For 15 crystals of space group P321, the table gives the volume per atom, formation energy and maximum atomic spin moment as obtained from PBE+U calculations carried out with VASP. The mean atomic mass in the table is not a result of the calculations but follows directly from the chemical formula.

\begin{tabular}{lrrrr}
\hline
crystal & volume per atom (Å³) & mean atomic mass (u) & formation energy (eV/atom) & max. spin moment of an atom (μB) \\
\hline
NaInNiF6 & 13.3 & 34.50 & -2.711 & 1.85 \\
NaMnAlF6 & 12.5 & 24.32 & -3.411 & 4.70 \\
La3TiFe5O14 & 13.6 & 42.08 & -2.665 & 4.23 \\
VNiAgF6 & 13.0 & 36.83 & -2.405 & 1.92 \\
LiNi6Ag2F18 & 11.8 & 33.96 & -2.107 & 1.84 \\
Ca3CoGe5O14 & 12.7 & 33.32 & -2.453 & 2.73 \\
Na2LiFe6F18 & 12.2 & 27.04 & -2.734 & 4.42 \\
NaCdCoF6 & 13.6 & 34.26 & -2.488 & 3.27 \\
La3HfFe5O14 & 13.9 & 47.76 & -2.724 & 4.23 \\
NaTiFeF6 & 12.9 & 26.74 & -3.137 & 3.80 \\
La3Fe5SnO14 & 13.9 & 45.16 & -2.472 & 4.23 \\
La3Cr5SnO14 & 13.8 & 44.32 & -2.632 & 2.92 \\
Sr3MnSi5O14 & 13.1 & 29.66 & -3.238 & 4.63 \\
La3ZrFe5O14 & 13.9 & 43.96 & -2.706 & 4.23 \\
LiMn6Ag2F18 & 13.1 & 33.12 & -2.616 & 4.63 \\
\hline
\end{tabular}

There is a general tendency in the table for the mean atomic mass to be higher when the volume per atom is larger. NaTiFeF6 and LiNi6Ag2F18 go against this trend. NaTiFeF6 has the larger volume per atom of the two (12.9 Å³ against 11.8 Å³), yet its mean atomic mass, 26.74 u, is lower than that of LiNi6Ag2F18, 33.96 u. Averaged over the 5 crystals that contain lanthanum, the volume per atom is 13.8 Å³. For the remaining crystals the mean is 12.8 Å³.